## Table of minimum direct gaps for crystals that contain tungsten

This table gives the minimum direct gaps of 13 crystals that contain tungsten as calculated with PBE+rVV10L in VASP 6.6.1. Before these calculations, the crystal structures had been relaxed with PBE+D3(BJ). The column of mean atomic mass comes from the formula, not from the calculations.

```
crystal   structure  minimum direct gap (eV)  mean atomic mass (u)
WTeSe         P-3m1                    1.369                   130
WTeSe           R3m                    1.482                   130
WTeSe        P6_3mc                    1.374                   130
WMoTeSe3       P3m1                    1.342                   107
WSeS          P-6m2                    1.008                    98
WSeS             Pm                    1.144                    98
WSeS            R3m                    1.811                    98
W2SeS3       Pmn2_1                    1.312                    90
W2SeS3         P2/m                    1.307                    90
W2SeS3         Pmm2                    1.214                    90
W2SeS3       Pmc2_1                    1.317                    90
WMoSeS3          Pm                    1.305                    76
WMo2S6           Cm                    0.979                    63
```

The largest minimum direct gap in this set belongs to WSeS (R3m) (1.811 eV) and the smallest to WMo2S6 (0.979 eV). As a rule, where the mean atomic mass is higher, the minimum direct gap is larger too. The mean atomic mass of WSeS (P-6m2) is higher than that of W2SeS3 (Pmn2_1), 98 u compared with 90 u, and still its minimum direct gap is smaller: 1.008 eV for WSeS (P-6m2), 1.312 eV for W2SeS3 (Pmn2_1). A further exception is WSeS (Pm): its mean atomic mass of 98 u is higher than that of W2SeS3 (Pmc2_1) (90 u), yet its minimum direct gap of 1.144 eV is smaller than that of W2SeS3 (Pmc2_1), which is 1.317 eV.